Table of shear modulus and transverse speed of sound for crystals of two elements

Below are calculated values of shear modulus and transverse speed of sound for 7 crystals of two elements. The calculations used revTPSS in VASP 6.6.1.

| crystal | structure | shear modulus (GPa) | transverse speed of sound (km/s) |
|---|---|---|---|
| CuCl | zinc blende | 5.3 | 1.11 |
| Sn3As4 | P-43m | 22.7 | 2.00 |
| InAs | zinc blende | 24.9 | 2.13 |
| NbMo | CsCl type | 92.6 | 3.12 |
| InN | rock salt | 104.2 | 3.53 |
| Si3Sn | P-4m2 | 45.9 | 3.57 |
| BeNi | CsCl type | 105.3 | 4.02 |

BeNi has the highest transverse speed of sound in the table, at 4.02 km/s. CuCl has the lowest, at 1.11 km/s. In this table, the shear modulus tends to be higher where the transverse speed of sound is higher. Si3Sn has a higher transverse speed of sound than NbMo, at 3.57 km/s against 3.12 km/s. Yet its shear modulus is lower, at 45.9 GPa against 92.6 GPa. InN and Si3Sn match closely in transverse speed of sound (3.53 km/s, 3.57 km/s). Their shear modulus values of 104.2 GPa and 45.9 GPa do not.